## Calculated Fermi velocity, density of states near the Fermi level and density for crystals that contain germanium

The table below lists the Fermi velocity, density of states near the Fermi level and density of 6 crystals that contain germanium. All values were calculated with RPBE in GPAW. The volumes from RPBE are usually slightly above the measured ones, so the calculated densities are slightly below them.

```
crystal    structure  mean Fermi velocity (×10⁵ m/s)  DOS within 0.2 eV of the Fermi level (states/eV per atom)  density (g/cm³)
MoGe2         I4/mmm                            3.82                                                      0.258             8.55
WGe2          I4/mmm                            4.53                                                      0.302            11.63
BeCo2Ge      Heusler                            2.71                                                      0.533             7.78
Fe3Ge          Fm-3m                            3.37                                                      0.848             8.16
TaGe     zinc blende                            3.71                                                      0.848             8.19
TaGe        P6_3/mmc                            3.84                                                      0.858             9.27
```

The highest density is found for WGe2 and the lowest for BeCo2Ge, with values of 11.63 g/cm³ and 7.78 g/cm³. Sorting the crystals by Fermi velocity gives exactly the same order as sorting them by density, with no exception.